In the table that follows, 8 crystals that contain indium are listed together with their formation energy and mean nearest-neighbour distance. These values were not measured but calculated, with rev-vdW-DF2 in VASP. The column with the mean atomic mass did not come from the calculations but from the formulas.

```
crystal             mean atomic mass (u)  formation energy (eV/atom)  mean nearest-neighbour distance (Å)
InCuAg (I4mm)                         95                        0.05                                2.762
In2Pb3S6 (P3m1)                       95                       -0.46                                2.665
Ga7InTe3Se5 (P3m1)                    86                       -0.43                                2.540
InAuBrCl (Amm2)                      107                       -0.53                                2.512
GaInSeS (Cm)                          74                       -0.57                                2.469
Sc6In2O (Fm-3m)                       57                       -1.01                                2.420
Zn2In2S5 (R3m)                        58                       -0.70                                2.401
GaInO2 (P6_3/mmc)                     54                       -1.59                                2.080
```

Crystals with a higher formation energy tended to have a larger mean nearest-neighbour distance as well. This did not hold for Ga7InTe3Se5 and In2Pb3S6. The formation energy of Ga7InTe3Se5 was higher (-0.43 eV/atom against -0.46 eV/atom), while its mean nearest-neighbour distance was smaller (2.540 Å against 2.665 Å). Of all the crystals listed, InCuAg had the highest formation energy and GaInO2 the lowest.